Below are the net spin moments per atom of 13 crystals that contain manganese. They were calculated, not measured. The method was PW91, and the program was VASP 6.6.1. The crystal structures had been relaxed with PBEsol before these calculations. The mean atomic mass is not a result of the calculations. It follows from the formula.

```
crystal            mean atomic mass (u)  net moment per atom (μB)
MnCdSeS (R3m)                      69.6                       0.0
MnAuS2 (R-3m)                      79.0                       0.0
MnAl4NiRh2 (Cmmm)                  53.4                       0.1
MnAl4NiIr2 (Cmmm)                  75.7                       0.1
MnAl4NiRu2 (Cmmm)                  53.0                       0.2
MnFeGe4 (I422)                     66.9                       0.4
TaMnB2 (Amm2)                      64.4                       0.4
K2MnCuF6 (Fm-3m)                   31.1                       0.4
NbMnAs2 (P-3m1)                    74.4                       0.5
CaMn4O8 (R-3m)                     29.8                       0.8
LiMnBi2 (P4/nmm)                  120.0                       0.8
MnCdBi2 (P4/nmm)                  146.3                       0.9
LiMnPd2 (Heusler)                  68.7                       1.1
```

The mean atomic masses and the net spin moments per atom of these crystals appear unrelated. The mean atomic mass is almost equal for MnCdSeS and LiMnPd2, at 69.6 u and 68.7 u. The net spin moment per atom is not. It is 0.0 μB for MnCdSeS and 1.1 μB for LiMnPd2.